### Density of states near the Fermi level and maximum shift of a host atom across point defects in crystals that contain lanthanum

The table lists density of states near the Fermi level and maximum shift of a host atom for 14 point defects in crystals that contain lanthanum. All values were calculated with r2SCAN in the unnamed plane-wave code.

| crystal | crystal structure | defect | DOS within 0.4 eV of the Fermi level (states/eV per atom) | max. shift of a host atom (Å) |
|---|---|---|---|---|
| LaAs | rock salt | O interstitial, cell of 33 atoms | 0.07 | 0.31 |
| LaAl2Ge2 | P-3m1 | Ge interstitial, −1.5% biaxial strain in the (0001) plane, cell of 46 atoms | 0.35 | 0.20 |
| LaCu7O12 | Im-3 | La-on-Cu antisite (4-fold site), cell of 40 atoms | 0.37 | 0.39 |
| LaIr3Ge2 | P6/mmm | Ge vacancy, cell of 35 atoms | 0.39 | 0.11 |
| LiLaIn6 | P4/mmm | La-on-Li antisite, cell of 32 atoms | 0.46 | 0.13 |
| LaPd2Ge2 | I4/mmm | O interstitial, cell of 26 atoms | 0.48 | 0.39 |
| LaMgGa | P-62m | La vacancy, cell of 26 atoms | 0.49 | 0.15 |
| La2C3 | I-43d | C vacancy, cell of 39 atoms | 0.51 | 0.38 |
| CaLaSn | P6_3/mmc | Ca vacancy, cell of 35 atoms | 0.58 | 0.39 |
| LaScPd6 | P4/mmm | Sc vacancy, cell of 31 atoms | 0.61 | 0.08 |
| La2InNi2 | P4/mbm | In vacancy, cell of 29 atoms | 0.70 | 0.37 |
| LaAu | Cmcm | H interstitial, −0.5% biaxial strain in the (001) plane, cell of 25 atoms | 0.71 | 0.24 |
| La8Pt5Ir | I-4 | La vacancy (next to 3 Pt), cell of 27 atoms | 0.74 | 0.57 |
| LaCo2Ge | R-3m | La vacancy, cell of 31 atoms | 1.04 | 0.27 |

The density of states near the Fermi level of the La vacancy in LaCo2Ge is the highest here, at 1.04 states/eV per atom. That of the O interstitial in LaAs is the lowest, at 0.07 states/eV per atom. Across these rows, maximum shift of a host atom and density of states near the Fermi level vary without a clear pattern.